The table lists the density of states near the Fermi level and work function of 13 films with (11-20) faces, as calculated with PBEsol in SIESTA. The structures used here had been relaxed beforehand with PBE.

```
crystal            crystal structure    film  DOS within 0.2 eV of the Fermi level (states/eV per atom)  work function (eV)
Mg2Sn2As3(11-20)                 R3m  10.1 Å                                                       0.16                 4.2
MgRuN2(11-20)                    R3m   6.5 Å                                                       0.50                 3.8
TaNbC2(11-20)                  P-6m2   9.2 Å                                                       0.55                 3.6
Nb2CN(11-20)                    R-3m   6.3 Å                                                       0.56                 3.7
Al2Tl2CoAu(11-20)               R-3m   6.3 Å                                                       0.68                 4.0
Re(11-20)                        hcp   9.7 Å                                                       0.69                 4.0
Ni3N(11-20)                   P6_322   9.2 Å                                                       0.80                 4.3
LaI(11-20)                 NiAs type   8.0 Å                                                       0.90                 2.2
TiAl(11-20)                  WC type   7.2 Å                                                       0.90                 3.1
MoP(11-20)                   WC type   8.1 Å                                                       0.91                 4.6
FeSb(11-20)                NiAs type   8.0 Å                                                       1.41                 4.3
Zr(11-20)                        hcp   4.8 Å                                                       1.75                 2.6
Ti(11-20)                        hcp   4.4 Å                                                       1.87                 2.6
```

- No consistent trend of the work function with the density of states near the Fermi level could be identified in the table.
- The smallest work function was calculated for LaI(11-20) and the largest for MoP(11-20), with values of 2.2 eV and 4.6 eV respectively.
- For TiAl(11-20) and MoP(11-20), the densities of states near the Fermi level of 0.90 states/eV per atom and 0.91 states/eV per atom are close, whereas the work functions, 3.1 eV and 4.6 eV, are not.